## Calculated density and volume per atom for crystals of two elements

For 8 crystals of two elements, the density and volume per atom were calculated at the PBEsol+D3(BJ) level using VASP. The results are collected in the following table. Note on the columns: the mean atomic mass is obtained from the formula, not from the calculations.

| crystal | density (g/cm³) | volume per atom (Å³) | mean atomic mass (u) |
|---|---|---|---|
| CrTe2 (P-3m1) | 7.1 | 24.01 | 102.40 |
| TiTe2 (CdI2 type) | 7.1 | 23.54 | 101.02 |
| Al2O3 (Amm2) | 3.4 | 10.09 | 20.39 |
| Ga3Se (Cu3Au type) | 6.3 | 18.87 | 72.03 |
| Fe2Ge (P6_3/mmc) | 9.0 | 11.34 | 61.44 |
| Ti3Al (P-6m2) | 4.5 | 15.83 | 42.65 |
| VS2 (CdI2 type) | 4.3 | 14.85 | 38.35 |
| LaI (NiAs type) | 7.4 | 29.79 | 132.91 |

Reading down the volume per atom column, the largest value is that of LaI, 29.79 Å³, and the smallest value is that of Al2O3, 10.09 Å³. In general, the higher the mean atomic mass, the larger the volume per atom, although the trend is not strict. The trend does not hold for every pair. Fe2Ge has the higher mean atomic mass (61.44 u against 42.65 u), yet its volume per atom is smaller than that of Ti3Al (11.34 Å³ against 15.83 Å³).